Below you will find 8 crystals with the wurtzite structure, each with its band gap, lattice parameter c and volume per atom. These numbers were calculated, not measured: the method is WC, and the program is Quantum ESPRESSO.

| crystal | band gap (eV) | c (Å) | volume per atom (Å³) |
|---|---|---|---|
| AlN | 4.015 | 4.9944 | 10.5 |
| ZnTe | 1.255 | 7.0506 | 28.0 |
| BAs | 1.026 | 5.5708 | 13.7 |
| CdTe | 0.652 | 7.5330 | 34.4 |
| HgTe | 0.000 | 7.5730 | 35.0 |
| WN | 0.000 | 6.4267 | 11.7 |
| InAs | 0.000 | 7.0634 | 28.3 |
| InSb | 0.000 | 7.5583 | 34.5 |

Crystals with a larger lattice parameter c mostly have a smaller band gap. CdTe and WN go against this. With 7.5330 Å, CdTe has the larger lattice parameter c (for WN it is 6.4267 Å), but the band gap of CdTe, 0.652 eV, is larger than that of WN, 0.000 eV. In the series ZnTe 1.255 eV, CdTe 0.652 eV, HgTe 0.000 eV, one element moves down its group step by step, and the band gap decreases with each step.

One thing to know about WC: its band gaps are usually too small compared with measurements.